**Elastic constant C33, formation energy and elastic constant C13 calculated for crystals that contain niobium**

For 14 crystals that contain niobium, the elastic constant C33, formation energy and elastic constant C13 were calculated with MACE-MPA-0 using MACE and are given below. Calculations of this kind cannot tell whether each of these crystals can be prepared, and some of them exist only on paper.

```
crystal             C33 (GPa)  formation energy (eV/atom)  C13 (GPa)
NaLiNbO2 (P3m1)           126                     −1.7478         25
Sr2NbPbO6 (P4/mmm)        243                     −2.3743         58
Na2TaNbO6 (P4/m)          405                     −2.6903         65
NbRuCN (P3m1)             258                     −0.1278         89
HfTiNb2O8 (I-42m)         271                     −2.9465        119
TiNbGe (P-62m)            279                     −0.5937        135
Ta2NbSiC2 (P-3m1)         223                     −0.4521        141
Nb3Co7Mo3 (R3m)           363                     −0.1307        150
Nb2SiN3 (P-3m1)           507                     −0.7074        154
TaNbWP3 (P3m1)            438                     −0.7617        159
Ta2NbRu3 (P4/mmm)         341                     −0.2856        169
TaNb3N4 (P3m1)            313                     −0.7901        186
Zr2TaNbN4 (P-6m2)         538                     −1.4109        191
TaNb5N6 (P-6)             560                     −0.9761        238
```

- In this set, HfTiNb2O8 has the lowest formation energy, −2.9465 eV/atom, and NbRuCN the highest, −0.1278 eV/atom.
- For these crystals, the formation energy and the elastic constant C13 appear unrelated.
- The mean formation energy is −2.4397 eV/atom for the 4 crystals that contain oxygen and −0.6236 eV/atom for all others.